The bulk modulus and maximum zone-centre phonon frequency without LO shift of 9 crystals that contain calcium fill the table below. None of these numbers is measured. The unnamed code computes them all with r2SCAN+rVV10.

| crystal | bulk modulus (GPa) | max. phonon at Γ, no LO shift (cm⁻¹) |
|---|---|---|
| CaPd5Se (P4/mmm) | 127 | 236.37 |
| Ca4Bi2O (I4/mmm) | 51 | 327.56 |
| Ca4Sb2O (I4/mmm) | 55 | 353.46 |
| Ca4As2O (I4/mmm) | 64 | 440.30 |
| Ca4P2O (I4/mmm) | 68 | 471.26 |
| CaBe3O4 (I-42m) | 160 | 750.85 |
| CaZr2PbO6 (Cmmm) | 166 | 766.58 |
| SrCaZr2O6 (Cmmm) | 162 | 774.89 |
| CaHfAl2O6 (P4/mmm) | 224 | 858.29 |

Between CaPd5Se, at 236.37 cm⁻¹, and CaHfAl2O6, at 858.29 cm⁻¹, lie the maximum zone-centre phonon frequencies without LO shift of all the other crystals. Where the bulk modulus is higher, the maximum zone-centre phonon frequency without LO shift tends to be higher too. Compare CaPd5Se with Ca4Sb2O. The bulk modulus is higher for CaPd5Se, 127 GPa against 55 GPa, and still the maximum zone-centre phonon frequency without LO shift of CaPd5Se is lower: 236.37 cm⁻¹ against 353.46 cm⁻¹.